Results for crystals that contain cobalt: net spin moment per atom, bulk modulus and transverse speed of sound

PBE calculations in the unnamed plane-wave code gave the net spin moment per atom, bulk modulus and transverse speed of sound listed here for 7 crystals that contain cobalt.

```
crystal             net moment per atom (μB)  bulk modulus (GPa)  transverse speed of sound (km/s)
Mn2CoSi (F-43m)                         0.75               216.1                               3.7
FeCo2Ni (P4/mmm)                        1.63               197.7                               3.3
MnFe6Co (P4/mmm)                        2.04               194.3                               3.4
Be3CoO4 (I-42m)                         0.38               186.5                               5.1
Ti2CoNiO6 (R3)                          0.50               178.8                               3.7
CoAu3 (Cu3Au type)                      0.46               136.6                               1.0
Li2TiCoO4 (C2/m)                        0.38               116.6                               3.8
```

Where the net spin moment per atom was larger, the bulk modulus was mostly higher too. Against this tendency, MnFe6Co had a larger net spin moment per atom than Mn2CoSi (2.04 μB and 0.75 μB) but a lower bulk modulus (194.3 GPa and 216.1 GPa). Crystals that contain oxygen, 3 in all, averaged 0.42 μB in net spin moment per atom, against 1.22 μB for the remaining ones.